**The outward shift of the neighbours and maximum shift of a host atom of point defects in crystals that contain hafnium**

The table lists 16 point defects in crystals that contain hafnium. For each one it gives the outward shift of the neighbours and maximum shift of a host atom. All values were calculated with PBEsol in VASP.

```
crystal      crystal structure                                                defect  mean outward shift of neighbours (Å)  max. shift of a host atom (Å)
Zr3HfO8                  I-42m            Zr vacancy (site 1 of 2), cell of 23 atoms                                  0.22                          0.295
Hf2SnC                P6_3/mmc                   Sn-on-Hf antisite, cell of 32 atoms                                  0.07                          0.084
HfWO4                   P4/mmm                    W-on-Hf antisite, cell of 24 atoms                                 -0.04                          0.042
Hf3NbO8                   Pmm2             O vacancy (site 4 of 6), cell of 23 atoms                                 -0.27                          0.274
Hf2TiNbN4                 Pmmm                   Ti-on-Nb antisite, cell of 32 atoms                                 -0.05                          0.059
HfSn3O8                   Pmmm            Sn vacancy (site 3 of 3), cell of 23 atoms                                  0.09                          0.114
ZrHf3O8                  I-42m             O vacancy (4-fold site), cell of 23 atoms                                 -0.06                          0.094
ZrHf2CN2                  P3m1            N vacancy (next to 6 Hf), cell of 23 atoms                                  0.04                          0.043
HfTi3Be4Si4               P2/m            Ti vacancy (site 3 of 3), cell of 23 atoms                                 -0.05                          0.132
ZrHfSi2O8                I-4m2     Zr-on-Si antisite (site 2 of 2), cell of 36 atoms                                  0.20                          0.525
ZrHf4N5                   I4/m   N vacancy (next to 5 Hf and 1 Zr), cell of 29 atoms                                  0.04                          0.059
HfN                  rock salt                           N vacancy, cell of 31 atoms                                  0.01                          0.022
HfTi2GeO8                 Cmm2            Ti vacancy (site 2 of 2), cell of 23 atoms                                  0.15                          0.186
Hf2TiNiSi8                  Pm  Si vacancy (next to 2 Ni and 2 Si), cell of 23 atoms                                 -0.23                          0.601
HfSn3S8                   R-3m     Sn-on-S antisite (next to 3 Sn), cell of 24 atoms                                  0.02                          0.445
HfTi2N3                 I4/mmm                          Ti vacancy, cell of 29 atoms                                  0.08                          0.144
```

Knowing the outward shift of the neighbours of a crystal in this table tells you little about its maximum shift of a host atom. The outward shift of the neighbours ranges from -0.27 Å for the O vacancy in Hf3NbO8 up to 0.22 Å for the Zr vacancy in Zr3HfO8.